# Notes on formation energy and band gap in crystals of space group Ima2 that contain nitrogen

Calculated formation energy and band gap for 11 crystals of space group Ima2 that contain nitrogen (PBEsol, VASP). Unlike the other columns, the mean atomic mass follows from the formula alone. Expect the PBEsol band gaps to be on the small side compared with measured ones.

<table>
<tr><th>crystal</th><th>formation energy (eV/atom)</th><th>band gap (eV)</th><th>mean atomic mass (u)</th></tr>
<tr><td>Ga4AsP2N</td><td>-0.26</td><td>0.0</td><td>53.7</td></tr>
<tr><td>SnCN2</td><td>0.63</td><td>0.0</td><td>39.7</td></tr>
<tr><td>Ga2PN</td><td>-0.26</td><td>0.0</td><td>46.1</td></tr>
<tr><td>RbYCdN2</td><td>-0.31</td><td>0.3</td><td>63.0</td></tr>
<tr><td>MgZrN2</td><td>-0.98</td><td>0.3</td><td>35.9</td></tr>
<tr><td>ZrZnN2</td><td>-0.58</td><td>0.8</td><td>46.2</td></tr>
<tr><td>TiSnN2</td><td>-0.77</td><td>1.0</td><td>48.6</td></tr>
<tr><td>ZrSnN2</td><td>-0.79</td><td>1.4</td><td>59.5</td></tr>
<tr><td>HfSnN2</td><td>-0.86</td><td>1.5</td><td>81.3</td></tr>
<tr><td>TiPbN2</td><td>-0.69</td><td>1.8</td><td>70.8</td></tr>
<tr><td>GaAlN2</td><td>-1.06</td><td>2.8</td><td>31.2</td></tr>
</table>

The band gap broadly runs against the formation energy: a higher formation energy usually comes with a smaller band gap. The trend fails for TiPbN2 and MgZrN2. Although the formation energy of TiPbN2 is higher (-0.69 eV/atom, against -0.98 eV/atom), its band gap is larger, at 1.8 eV against 0.3 eV. SnCN2 has the highest formation energy, at 0.63 eV/atom. GaAlN2 has the lowest, at -1.06 eV/atom.